## Comparing elastic constant C44, density and transverse speed of sound across crystals that contain tin

We use MACE 0.3.16 with MACE-MPA-0 to calculate the elastic constant C44, density and transverse speed of sound of 7 crystals that contain tin. The table shows the results.

```
crystal,structure,C44 (GPa),density (g/cm³),transverse speed of sound (km/s)
SrInSn,P6_3/mmc,27.0,5.68,2.004
Sn2As2O7,Fd-3m,56.6,5.96,3.496
Ni3SnBi,P-6m2,37.9,9.94,2.069
Sr3HfSnO7,I4mm,64.2,6.28,3.440
ZnGeSn2O6,R3,53.0,6.23,2.734
Sr3Ti2SnO9,P-3m1,98.1,5.40,4.212
Cu2ZnSnS4,I-42m,37.5,4.47,2.390
```

Most crystals follow one pattern here: the higher the elastic constant C44, the higher the transverse speed of sound. The trend breaks for Ni3SnBi and Cu2ZnSnS4. Although the elastic constant C44 of Ni3SnBi is higher (37.9 GPa, compared with 37.5 GPa for Cu2ZnSnS4), the transverse speed of sound of Ni3SnBi is lower (2.069 km/s, compared with 2.390 km/s).